The table lists lattice parameter c, bulk modulus, lattice parameter b and Young's modulus for 6 crystals of space group C2 that contain sulfur. We compute every value with PET-OMAD-S+D3(BJ), running UPET 0.3.1.

```
crystal      c (Å)  bulk modulus (GPa)   b (Å)  Young's modulus (GPa)
Al2Cu2SeS3  5.2728                  90  5.2793                     82
Ga2Cu2SeS3  5.3068                  86  5.2927                     85
In2Cu2SeS3  5.4829                  76  5.5001                     58
Zn6TeSe3S2  7.8569                  69  5.5508                     75
Zn6Te2Se3S  8.0221                  64  5.6698                     70
Si2GeS6     6.7460                  37  5.5162                     42
```

We can line the crystals up by lattice parameter c or by lattice parameter b and end up with the very same sequence.

We cannot tell from calculations of this kind whether each crystal here can actually be made, and some are known only on paper.